Calculated mean nearest-neighbour distance, Young's modulus and bulk modulus for crystals with the half-Heusler structure

For 9 crystals with the half-Heusler structure, the mean nearest-neighbour distance, Young's modulus and bulk modulus were calculated with LDA in ABINIT. The results are given below.

```
crystal  mean nearest-neighbour distance (Å)  Young's modulus (GPa)  bulk modulus (GPa)
LiZnN                                 2.0716                  246.4                 141
NbFeAs                                2.4216                  276.2                 219
LiZnP                                 2.4234                  141.6                  76
ZrCoP                                 2.4241                  240.0                 191
ZrCoAs                                2.4776                  237.7                 178
LiZnAs                                2.5091                  116.0                  66
LiAgS                                 2.5206                   64.5                  69
NbFeBi                                2.5834                  169.9                 173
LiCdBi                                2.9045                   48.5                  41
```

Crystals with a higher bulk modulus tend to have a higher Young's modulus as well, though not without exception. ZrCoAs is an exception to this: its bulk modulus is higher than that of LiZnN (178 GPa against 141 GPa), yet its Young's modulus is lower (237.7 GPa against 246.4 GPa). Of the crystals listed, 5 contain lithium. Their mean Young's modulus is 123.4 GPa, while the others average 230.9 GPa.